# Crystals that contain zirconium: formation energy and net spin moment per atom

The table below lists the formation energy and net spin moment per atom of 13 crystals that contain zirconium, calculated with PBE+U in VASP 6.6.1.

| crystal | structure | formation energy (eV/atom) | net moment per atom (μB) |
|---|---|---|---|
| EuZrGeO5 | P-1 | -3.17 | 0.88 |
| ZrMn4Sn5O15 | Cmm2 | -1.95 | 0.64 |
| NaZrCoF7 | Cmcm | -3.33 | 0.30 |
| Zr2Mn2O7 | Ima2 | -2.70 | 0.73 |
| KZrNiF7 | Cmcm | -3.40 | 0.20 |
| ZrFeAgO4 | Pnma | -2.27 | 0.00 |
| LiZr2NiF11 | C2/m | -3.65 | 0.13 |
| ZrNiO3 | R-3 | -2.75 | 0.00 |
| Zr2V6PbO18 | P-1 | -2.51 | 0.00 |
| ZrNi2O4 | C2/c | -2.27 | 0.00 |
| Eu3ZrBi3Sb2 | P6_3/mcm | -0.68 | 0.78 |
| Zr2Ni3O8 | C2/c | -2.27 | 0.31 |
| CsZrFeF7 | Cmcm | -3.49 | 0.40 |

For the 5 entries that contain nickel, the net spin moment per atom averages 0.13 μB. The remaining entries average 0.47 μB. Comparing the net spin moment per atom with the formation energy across the table reveals no clear pattern.